This table gives the lattice parameter a, melting point, formation energy and elastic constant C44 of 10 crystals of the CsCl type. The values are results of calculations with PBEsol in VASP. Melting was simulated with a machine-learned potential, and the result corrected to PBEsol.

```
crystal  a (Å)  melting point (K)  formation energy (eV/atom)  C44 (GPa)
ZnCu      2.91              843.4                       -0.10         98
CaPd      3.47             1012.3                       -0.61         30
CaCd      3.77             1012.7                       -0.36         33
MgAg      3.28             1098.0                       -0.25         56
CaHg      3.72             1185.6                       -0.63         32
MgAu      3.26             1352.3                       -0.61         59
ScCu      3.21             1396.6                       -0.26         52
YHg       3.67             1617.2                       -0.62         40
YAu       3.55             1791.5                       -0.87         38
ZrRu      3.23             2290.2                       -0.64         68
```

Of all entries, ZrRu has the highest melting point (2290.2 K). At the other end stands ZnCu, with 843.4 K. An inverse trend is visible. Crystals with a higher melting point mostly show a lower formation energy.

Compare ScCu and CaPd. The melting point of ScCu is higher, at 1396.6 K against 1012.3 K. Yet its formation energy is higher: -0.26 eV/atom against -0.61 eV/atom. We may divide the table into two groups. The 3 crystals that contain calcium have a mean melting point of 1070.2 K. The others have one of 1484.2 K.